For 15 crystals that contain carbon, the density of states near the Fermi level and formation energy were calculated with r2SCAN in VASP and are given in the table.

| crystal | structure | DOS within 0.2 eV of the Fermi level (states/eV per atom) | formation energy (eV/atom) |
|---|---|---|---|
| WGeC2 | P-4m2 | 0.47 | 0.679 |
| Si5Ge2SnC2 | R3m | 0.21 | 0.468 |
| LuYAl4C4 | P4/m | 0.27 | 0.055 |
| AlW2C | R-3m | 0.61 | 0.046 |
| VMoC2 | P4/mmm | 0.54 | −0.235 |
| Nb4V2C3 | C2/m | 0.42 | −0.558 |
| TaC | P6_3/mmc | 0.40 | −0.583 |
| TaNbC | P3m1 | 0.24 | −0.678 |
| Ta2W2CN3 | Imm2 | 0.25 | −0.748 |
| Nb3MoCN3 | Pmm2 | 0.43 | −0.853 |
| Zr3HfC4 | C2/m | 0.13 | −1.097 |
| ZrHfC2 | Pmmn | 0.12 | −1.123 |
| ZrHf2CN | R3m | 0.68 | −1.242 |
| Zr2Hf2NbC3N2 | Imm2 | 0.26 | −1.417 |
| Hf2Ti2CN3 | R3m | 0.35 | −1.770 |

Sorting by formation energy gives no recognisable order in density of states near the Fermi level.